### Crystals that contain oxygen: bulk modulus, Young's modulus, Debye temperature and minimum optical phonon frequency

Calculated values of bulk modulus, Young's modulus, Debye temperature and minimum optical phonon frequency are reported here for 12 crystals that contain oxygen. All calculations used PBEsol as implemented in CP2K.

```
crystal                    bulk modulus (GPa)  Young's modulus (GPa)  elastic Debye temperature (K)  min. optical phonon at Γ (cm⁻¹)
KPO3 (R3m)                                 15                   18.9                         230.49                           116.66
Ba3InO (Pm-3m)                             36                   49.8                         195.89                            39.10
Sr4Sb2O (I4/mmm)                           44                   72.3                         263.26                            68.38
CsNbO3 (P4mm)                              69                   79.5                         311.38                            92.27
Sr3ZnO4 (Pm-3m)                           100                  150.6                         449.11                          −261.37
TiSiO4 (F-43m)                            114                   71.1                         452.59                            14.44
MgAlInO4 (R3m)                            160                  175.6                         552.75                           121.49
BaZrO3 (cubic perovskite)                 161                  249.1                         541.34                           109.42
WO3 (P4/nmm)                              185                  259.4                         528.74                          −151.34
Sr2TiIrO6 (I4/m)                          192                  230.8                         514.59                            30.95
KLaTi2O6 (Fm-3m)                          194                  289.7                         684.99                          −166.20
HfSiO4 (Cmmm)                             249                  341.9                         652.88                           172.24
```

Sorting the entries by bulk modulus does not produce any clear trend in minimum optical phonon frequency. Sr2TiIrO6 and KLaTi2O6 are nearly matched in bulk modulus, at 192 GPa and 194 GPa. Their minimum optical phonon frequency values, 30.95 cm⁻¹ and −166.20 cm⁻¹, are not. The minimum optical phonon frequency ranges from −261.37 cm⁻¹ for Sr3ZnO4 to 172.24 cm⁻¹ for HfSiO4.

Negative entries in the phonon frequency table denote imaginary frequencies. Where one appears, the structure is not stable in the form given. These calculations do not show whether all of these crystals can be made. Some of them exist only on paper.